Computed maximum atomic spin moment and mean nearest-neighbour distance of selected films with (100) faces

We calculated the maximum atomic spin moment and mean nearest-neighbour distance of 11 films with (100) faces with PBEsol, using GPAW 26.7.0. The results are summarized in the table.

| crystal | crystal structure | film | max. spin moment of an atom (μB) | mean nearest-neighbour distance (Å) |
|---|---|---|---|---|
| LuTi2Ge2Sb(100) | – | 7 Å, Lu at the surface | 0.3 | 2.66 |
| CsMnP(100) | P4/nmm | 7.6 Å | 2.6 | 2.62 |
| MnCu2Sn(100) | Ama2 | 6.4 Å | 3.5 | 2.62 |
| CeCu2Ge2(100) | I4/mmm | 6.2 Å | 0.9 | 2.53 |
| VPt3(100) | I4/mmm | 3.8 Å | 0.7 | 2.53 |
| YMnSi(100) | P4/nmm | 3.9 Å | 2.0 | 2.50 |
| CeNi2Ge2(100) | I4/mmm | 4.1 Å | 0.5 | 2.39 |
| FeNi(100) | P4/nmm | 3.7 Å | 2.7 | 2.34 |
| CeFeSi(100) | P4/nmm | 4.0 Å | 0.0 | 2.18 |
| Co2C(100) | Pnnm | 6.5 Å | 0.8 | 1.86 |
| VO2(100) | rutile | 9.1 Å | 1.3 | 1.83 |

The mean nearest-neighbour distance does not follow the maximum atomic spin moment in any clear way across this set. The mean maximum atomic spin moment is 2.7 μB among the 3 crystals that contain manganese and 0.9 μB among those that do not.